## Crystals of space group P-6m2 that contain nitrogen compared by band gaps

We calculate the band gaps of 7 crystals of space group P-6m2 that contain nitrogen with HSE06 in PySCF and collect the values in the table below. All structures were relaxed with rev-vdW-DF2 before these calculations. The mean atomic mass does not come from the calculations. It follows from the formula.

```json
[
  {"crystal": "BN", "band gap (eV)": 5.69, "mean atomic mass (u)": 12.41},
  {"crystal": "AlBN2", "band gap (eV)": 3.46, "mean atomic mass (u)": 16.45},
  {"crystal": "AlN", "band gap (eV)": 2.87, "mean atomic mass (u)": 20.49},
  {"crystal": "GaN", "band gap (eV)": 2.43, "mean atomic mass (u)": 41.87},
  {"crystal": "Al2PN", "band gap (eV)": 1.26, "mean atomic mass (u)": 24.74},
  {"crystal": "B2AsN", "band gap (eV)": 0.65, "mean atomic mass (u)": 27.64},
  {"crystal": "B2SbN", "band gap (eV)": 0.00, "mean atomic mass (u)": 39.35}
]
```

A higher mean atomic mass tends to go with a smaller band gap. Compare GaN with B2AsN: GaN has the higher mean atomic mass (41.87 u versus 27.64 u) but the larger band gap (2.43 eV versus 0.65 eV). BN 5.69 eV, AlN 2.87 eV, GaN 2.43 eV: each step moves one element down its group, and each step lowers the band gap. Of all entries, BN reaches the largest band gap (5.69 eV), while B2SbN stays at the smallest (0.00 eV).